The shear moduli of 20 crystals of space group P1 were computed with UPET 0.3.1, using PET-OMat-S+D3(BJ), and are shown in the following table. The mean atomic mass is given by the formula of each crystal and was not computed.

| crystal | mean atomic mass (u) | shear modulus (GPa) |
|---|---|---|
| TaV3O10 | 35.3 | 67.92 |
| Ga4InAs2P3 | 63.6 | 40.01 |
| Ta3VO10 | 53.8 | 71.34 |
| Ga4Te5Se | 99.6 | 17.98 |
| Rb2Au2ICl5 | 86.9 | 5.18 |
| In7Sb3As3P | 101.8 | 22.85 |
| In2Cu2TeSeS2 | 78.4 | 20.45 |
| ScAlGa2In2N6 | 43.8 | 72.14 |
| Mg2Cd2HgTe2Se3 | 96.6 | 12.86 |
| YTaBr7Cl | 86.5 | 5.02 |
| Ga2TeSe2 | 85.0 | 21.26 |
| Mg5ZnHg2Se4S4 | 64.5 | 16.52 |
| Te7Se5 | 107.3 | 13.93 |
| ScAl2Ga2N5 | 30.8 | 152.03 |
| GeSeS | 61.2 | 16.51 |
| Ga3InS6 | 51.6 | 23.13 |
| Mg3ZnTeSe3 | 62.9 | 15.35 |
| GaIn3S6 | 60.7 | 17.71 |
| Bi6Sb2Te10SeS | 144.2 | 17.39 |
| Mg4SiGeSn2N8 | 34.2 | 68.66 |

The highest shear modulus in the table belongs to ScAl2Ga2N5, at 152.03 GPa. The lowest belongs to YTaBr7Cl, at 5.02 GPa. On the whole, a higher mean atomic mass goes together with a lower shear modulus in this table. One exception is In7Sb3As3P. Its mean atomic mass is higher than that of Mg3ZnTeSe3 (101.8 u against 62.9 u), and still its shear modulus, at 22.85 GPa, is higher than that of Mg3ZnTeSe3, at 15.35 GPa. Likewise, Bi6Sb2Te10SeS does not follow the tendency when set beside YTaBr7Cl. Although Bi6Sb2Te10SeS has a higher mean atomic mass than YTaBr7Cl (144.2 u and 86.5 u), its shear modulus is higher, at 17.39 GPa against 5.02 GPa for YTaBr7Cl. Averaged over the 3 crystals that contain nitrogen, the shear modulus is 97.61 GPa. The remaining crystals give a mean of 23.85 GPa. These calculations say nothing about whether all of the crystals can be made, and several of them exist only on paper.